This page collects calculated density, mean nearest-neighbour distance and formation energy for 8 crystals of space group I-42d that contain nitrogen. The calculations were carried out in UPET 0.3.1 at the PET-OMat-S level. The mean atomic mass column is obtained from the formula alone, not from the calculations.

```
crystal	density (g/cm³)	mean nearest-neighbour distance (Å)	mean atomic mass (u)	formation energy (eV/atom)
MgSiN2	3.09	1.850	20.10	-1.2014
CuPN2	5.21	1.773	30.63	-0.1956
Si2GeN4	4.23	1.769	26.40	-0.7310
SiGeN2	4.33	1.916	32.18	-0.2504
InAlN2	5.40	1.981	42.45	-0.6842
ZrSi2N4	4.50	1.799	29.06	-1.1690
NaPN2	3.09	1.843	20.49	-0.7115
AgPN2	6.14	1.845	41.71	-0.0832
```

Crystals with a higher formation energy tend to have a higher mean atomic mass as well. This does not hold for every pair. CuPN2 has a higher formation energy than InAlN2 (−0.1956 eV/atom against −0.6842 eV/atom), but a lower mean atomic mass (30.63 u against 42.45 u). Likewise, NaPN2 is found to have a higher formation energy than ZrSi2N4 (−0.7115 eV/atom and −1.1690 eV/atom, respectively), yet a mean atomic mass that is lower (20.49 u and 29.06 u). Among the listed crystals, 3 contain phosphorus. Their mean formation energy is −0.3301 eV/atom, against −0.8072 eV/atom for the others. Among the listed crystals, the formation energy is highest for AgPN2, at −0.0832 eV/atom, and lowest for MgSiN2, at −1.2014 eV/atom.